This section records the minimum optical phonon frequency, elastic constant C44, elastic constant C13 and elastic constant C33 calculated for 12 crystals of space group P-6m2 that contain sulfur. All values came from PET-OMat-S calculations carried out in UPET.

| crystal | min. optical phonon at Γ (cm⁻¹) | C44 (GPa) | C13 (GPa) | C33 (GPa) |
|---|---|---|---|---|
| Rb2HfCdS4 | 19.6 | 4.6 | 8 | 15.2 |
| BaLa3Sb3S | 40.0 | 14.1 | 13 | 85.5 |
| BaLa3As3S | 46.8 | 18.0 | 16 | 85.0 |
| BaLa3P3S | 34.8 | 18.5 | 16 | 82.5 |
| Ca3Se2S | 71.5 | 26.7 | 24 | 111.5 |
| NaLi2CuS2 | -133.9 | 16.4 | 24 | 51.3 |
| Ca3SeS2 | 97.5 | 28.7 | 27 | 116.2 |
| TaSbS2 | 47.9 | 9.7 | 30 | 191.3 |
| Y2MgS4 | 41.0 | 6.1 | 37 | 116.6 |
| Y2MgSnS6 | -115.0 | 31.1 | 55 | 73.0 |
| Co2SeS | 82.5 | 20.9 | 80 | 173.8 |
| TiWCS | 61.9 | 70.4 | 133 | 354.9 |

The table showed a tendency for the minimum optical phonon frequency to be higher in crystals where the elastic constant C33 was higher. One exception was TaSbS2, whose elastic constant C33 of 191.3 GPa was higher than the 116.2 GPa of Ca3SeS2, while its minimum optical phonon frequency, 47.9 cm⁻¹, was lower than that of Ca3SeS2, 97.5 cm⁻¹. Y2MgS4 and Ca3Se2S formed another exception. Even though Y2MgS4 showed a higher elastic constant C33 than Ca3Se2S (116.6 GPa and 111.5 GPa), the minimum optical phonon frequency calculated for Y2MgS4, 41.0 cm⁻¹, was lower than the 71.5 cm⁻¹ calculated for Ca3Se2S. The highest minimum optical phonon frequency in the table was that of Ca3SeS2 (97.5 cm⁻¹), and the lowest was that of NaLi2CuS2 (-133.9 cm⁻¹). Imaginary phonon frequencies were written as negative values in the table. A structure with one or more of them was taken as not stable in this form. It should be kept in mind that calculations of this kind did not establish that each crystal could be prepared, and some existed only in theory.